# Table of crystals that contain aluminium with maximum atomic spin moment and band gap on the k-point mesh

For 8 crystals that contain aluminium I calculated the maximum atomic spin moment and band gap on the k-point mesh with PBE+U, using VASP, and collected the results in the table below. A gap below 0.1 eV counts as zero. Bear in mind that some of these crystals exist only on paper, and calculations of this kind cannot tell whether all of them can be made.

| crystal | max. spin moment of an atom (μB) | gap on the k-point mesh (eV) |
|---|---|---|
| Gd2AlGe6 (C2/m) | 6.9 | 0.00 |
| EuAlInO4 (C2) | 6.7 | 0.22 |
| VAl7Bi4O18 (P2) | 1.9 | 1.69 |
| Gd6AlCd22 (Fm-3m) | 7.0 | 0.00 |
| Eu4ZrAl15 (R-3m) | 6.7 | 0.00 |
| AlCo2F9 (C2) | 3.2 | 2.03 |
| Ba2AlCoO5 (Imma) | 2.8 | 1.45 |
| KVAlO4 (Cm) | 0.9 | 1.82 |

The largest maximum atomic spin moment in the table belongs to Gd6AlCd22 (7.0 μB). The smallest belongs to KVAlO4 (0.9 μB). There is a general tendency for the maximum atomic spin moment to be smaller when the band gap on the k-point mesh is larger, but it is a tendency, not a strict rule. AlCo2F9 and VAl7Bi4O18 go against the trend. The band gap on the k-point mesh is larger for AlCo2F9 (2.03 eV versus 1.69 eV), but the maximum atomic spin moment of AlCo2F9 (3.2 μB) is larger than that of VAl7Bi4O18 (1.9 μB).